# Crystals that contain sodium: Poisson's ratio and band gap

The table below lists the Poisson's ratio and band gap of 9 crystals that contain sodium, calculated with PBE in Quantum ESPRESSO.

```
crystal               Poisson's ratio  band gap (eV)
NaF (rock salt)                 0.231           6.02
NaPt2 (cubic Laves)             0.269           0.00
Cs2NaInF6 (Fm-3m)               0.274           5.31
Na4SeSO8 (F222)                 0.279           3.66
KNaH2S2 (Pm)                    0.283           2.88
NaLaO2 (I4_1/amd)               0.308           3.14
NaLiS (half-Heusler)            0.343           3.08
NaPb (CsCl type)                0.344           0.00
NaLiSc2F8 (P2/m)                0.364           5.97
```

No clear relation between the band gap and the Poisson's ratio is apparent in this table. Although the band gap is almost identical for NaF and NaLiSc2F8, at 6.02 eV and 5.97 eV, their Poisson's ratio differs markedly: 0.231 against 0.364.

It is known that PBE tends to give band gaps below the measured values.